### A table of density of states near the Fermi level and Fermi velocity for crystals that contain aluminium

The table below collects the density of states near the Fermi level and Fermi velocity for 9 crystals that contain aluminium, computed with MS2 in GPAW. Before any of these calculations, the crystal structures had been relaxed with r2SCAN, which is another method.

```
crystal	DOS within 0.2 eV of the Fermi level (states/eV per atom)	mean Fermi velocity (×10⁵ m/s)
TiAl (P4/mmm)	0.80	4.013
AlRu (CsCl type)	0.78	5.567
HfAlC2 (R-3m)	0.52	4.619
Al2SbAs (P4/mmm)	0.51	6.372
AlW (Cmmm)	0.45	6.994
LiAl2Rh (Heusler)	0.37	8.266
AlCuAg (P3m1)	0.30	9.294
Al2Au (antifluorite)	0.30	11.130
AlBC (P-6m2)	0.16	10.465
```

Broadly, crystals with a higher Fermi velocity have a lower density of states near the Fermi level, though not every pair follows this. Not every pair fits. With 5.567 ×10⁵ m/s, AlRu has a higher Fermi velocity than HfAlC2 (4.619 ×10⁵ m/s), and still its density of states near the Fermi level of 0.78 states/eV per atom is higher than that of HfAlC2, 0.52 states/eV per atom.